Overview of the shear modulus, elastic constant C11 and volume per atom of crystals that contain tellurium

The following table contains calculated shear modulus, elastic constant C11 and volume per atom for 9 crystals that contain tellurium. The calculations were done with PBEsol in VASP.

```
crystal      structure  shear modulus (GPa)  C11 (GPa)  volume per atom (Å³)
Mg3Cd3Te5Se       P3m1                12.43       57.8                32.714
Mg3Te2Se         I-4m2                12.48       61.1                30.804
Tl2CuAgTe4         I-4                14.31       53.8                32.330
BeCd5Te4Se2       P3m1                15.50       64.8                30.130
HgZnTe2            R3m                17.61       71.1                31.183
MgHgTe2         P4/mmm                23.18       89.2                26.657
NaPTeSe            R3m                24.36       90.8                23.661
Zn3Te2S           P3m1                25.56       94.2                24.960
Be4CdTe5         I-4m2                31.32      102.7                24.254
```

In this set, the shear modulus is highest for Be4CdTe5 and lowest for Mg3Cd3Te5Se. The elastic constant C11 and the shear modulus mostly rise together in this table: a higher elastic constant C11 usually goes with a higher shear modulus. For Mg3Cd3Te5Se and Tl2CuAgTe4, the trend is reversed: Mg3Cd3Te5Se has the higher elastic constant C11 of the two (57.8 GPa and 53.8 GPa), but the shear modulus of Mg3Cd3Te5Se (12.43 GPa) is lower than that of Tl2CuAgTe4 (14.31 GPa). Of the crystals in the table, 4 contain selenium. Their mean shear modulus is 16.19 GPa, while that of the others is 22.40 GPa.